Calculated mean nearest-neighbour distance, density and band gap of crystals that contain indium

Below are 7 crystals that contain indium. For each, the mean nearest-neighbour distance, density and band gap were calculated. The calculations used SOGGA11 in VASP 6.6.1.

| crystal | mean nearest-neighbour distance (Å) | density (g/cm³) | band gap (eV) |
|---|---|---|---|
| InFe2Pb (Imm2) | 2.720 | 9.17 | 0.0 |
| ScInN2 (P4/nmm) | 2.250 | 6.43 | 0.7 |
| InFe (P6/mmm) | 2.720 | 7.35 | 0.0 |
| InGaZnO4 (R3m) | 2.008 | 6.16 | 1.6 |
| InFe6Pb5 (Imm2) | 2.742 | 10.17 | 0.0 |
| In5Fe6Pb (Immm) | 2.712 | 8.01 | 0.0 |
| InAlN2 (P-4m2) | 1.974 | 5.51 | 1.3 |

Where the mean nearest-neighbour distance is larger, the density is mostly higher too. Check InFe and In5Fe6Pb for yourself. InFe has the larger mean nearest-neighbour distance (2.720 Å, against 2.712 Å for In5Fe6Pb), yet its density (7.35 g/cm³) is lower than that of In5Fe6Pb (8.01 g/cm³).